The following table holds calculated mean nearest-neighbour distance and minimum optical phonon frequency for 15 crystals of space group Cmmm. The calculations used MACE-MPA-0 and were run in MACE 0.3.16.

```
crystal    mean nearest-neighbour distance (Å)  min. optical phonon at Γ (cm⁻¹)
CoNi2Pd                                 2.5798                              101
Ba2YZn4O8                               2.1261                             -123
Fe2NiPt                                 2.6232                              100
VSnS4                                   2.3853                              -91
La2TaAlO7                               2.1250                             -331
BaSrAl8                                 2.8378                               70
TaInSe4                                 2.5905                              -28
ScTi3C4                                 2.1821                              207
NaLaHf2O6                               2.1741                              -95
KLiTa2S6                                2.5467                             -240
Bi2O5                                   2.1451                              -77
Zn4Ni3Ag                                2.5549                               73
V3WO8                                   1.9567                             -306
TiTaS4                                  2.3997                               61
CeNi4Sn                                 2.5446                               60
```

The highest minimum optical phonon frequency in the table belongs to ScTi3C4, the lowest minimum optical phonon frequency to La2TaAlO7. Crystals with a larger mean nearest-neighbour distance tend to have a higher minimum optical phonon frequency as well, though not without exception. TaInSe4 and ScTi3C4 depart from this pattern. The mean nearest-neighbour distance is larger for TaInSe4 (2.5905 Å) than for ScTi3C4 (2.1821 Å), yet the minimum optical phonon frequency of TaInSe4, at -28 cm⁻¹, is lower than the 207 cm⁻¹ found for ScTi3C4. KLiTa2S6 and Bi2O5 form a second exception: KLiTa2S6 has the larger mean nearest-neighbour distance (2.5467 Å against 2.1451 Å), yet its minimum optical phonon frequency is lower (-240 cm⁻¹ against -77 cm⁻¹). Although the mean nearest-neighbour distance of KLiTa2S6 (2.5467 Å) is close to that of Zn4Ni3Ag (2.5549 Å), their minimum optical phonon frequencies differ clearly, at -240 cm⁻¹ and 73 cm⁻¹.

Negative entries in the table denote imaginary frequencies. Their presence shows that the structure is not stable in this form.